For this table we took 16 point defects in crystals that contain phosphorus and ran PBEsol calculations in the unnamed code to get their substitution energy and distance to the site's neighbours.

```
crystal     crystal structure                      defect  substitution energy (eV)  mean distance to neighbours (Å)
BaCuSi2P3              P2_1/m  La-doped, cell of 42 atoms                     0.537                             3.22
In3AgP2Te2              P-4m2  Pb-doped, cell of 32 atoms                     1.074                             2.84
WP2                      C2/m  As-doped, cell of 36 atoms                     0.632                             2.67
AlIn4Sb2P3                R3m  Sn-doped, cell of 30 atoms                     0.992                             2.66
CdP2                   Pna2_1  Pb-doped, cell of 24 atoms                     1.747                             2.59
MgPt5P                 P4/mmm  Sb-doped, cell of 28 atoms                     1.811                             2.57
AlIn5AsP5                P3m1  Cd-doped, cell of 48 atoms                     1.364                             2.56
NiMoP                   P-62m  Co-doped, cell of 27 atoms                    -0.244                             2.55
In3AgP2Se2              P-4m2  Si-doped, cell of 32 atoms                     1.343                             2.54
GaIn3AsP3                  Cm  Cd-doped, cell of 32 atoms                     0.836                             2.53
WP                    WC type   O-doped, cell of 36 atoms                     0.477                             2.45
Cu3PSe4                 I-42m  As-doped, cell of 32 atoms                     0.134                             2.44
HfP                  P6_3/mmc   C-doped, cell of 32 atoms                     1.028                             2.34
InP               zinc blende  Fe-doped, cell of 32 atoms                     1.555                             2.28
YPO4                 I4_1/amd   F-doped, cell of 36 atoms                     2.185                             2.13
GaP               zinc blende   B-doped, cell of 54 atoms                     1.159                             2.07
```

Knowing the distance to the site's neighbours of a crystal in this set told us little about its substitution energy. The distance to the site's neighbours alone did not settle the substitution energy. Pb-doped CdP2 at 2.59 Å and Co-doped NiMoP at 2.55 Å were close in distance to the site's neighbours, yet their substitution energies were 1.747 eV and -0.244 eV. We treated the defects as neutral. Their energies assumed that atoms were exchanged with the pure elements.